**Table of volume per atom and density of states near the Fermi level for crystals that contain lanthanum**

The workflow computed volume per atom and density of states near the Fermi level for 16 crystals that contain lanthanum. It used PBE as the method and GPAW as the program. The results are collected in the following table. The mean atomic mass is fixed by the composition. The calculations play no part in it.

| crystal | structure | mean atomic mass (u) | volume per atom (Å³) | DOS within 0.2 eV of the Fermi level (states/eV per atom) |
|---|---|---|---|---|
| CaLaTi2O6 | Fm-3m | 37.07 | 12.10 | 0.27 |
| La2AlRuO6 | P4/mmm | 50.19 | 11.86 | 0.28 |
| NaLaAl2Ge2 | Pmm2 | 60.19 | 24.00 | 0.37 |
| LaNi2Si2 | I4/mmm | 62.49 | 16.47 | 0.77 |
| LaNi2P2 | I4/mmm | 63.65 | 15.57 | 0.40 |
| LaTaFe4Si4 | C2/m | 65.56 | 14.55 | 0.88 |
| LaMnSi | P4/nmm | 73.98 | 20.94 | 0.67 |
| LaGa6Pd | P4/mmm | 82.96 | 19.63 | 0.32 |
| LaAl3Au | I4mm | 83.37 | 21.14 | 0.27 |
| LaFePtSi2 | I-4m2 | 89.20 | 17.33 | 0.57 |
| LaGa3Pd2 | P6/mmm | 93.49 | 18.86 | 0.43 |
| La2GaCu | P4/mmm | 102.77 | 25.80 | 0.93 |
| LaRu2 | cubic Laves | 113.68 | 19.12 | 1.33 |
| LaSn3 | Cu3Au type | 123.76 | 27.90 | 0.62 |
| LaBi | rock salt | 173.94 | 36.94 | 0.14 |
| LaYAu2Bi4 | P4mm | 182.21 | 27.49 | 0.44 |

Crystals with a higher mean atomic mass mostly have a larger volume per atom as well. The tendency does not hold for every pair. For LaFePtSi2, the mean atomic mass is higher than for NaLaAl2Ge2 (89.20 u and 60.19 u), but the volume per atom is smaller (17.33 Å³ and 24.00 Å³). The volume per atom is largest for LaBi (36.94 Å³) and smallest for La2AlRuO6 (11.86 Å³).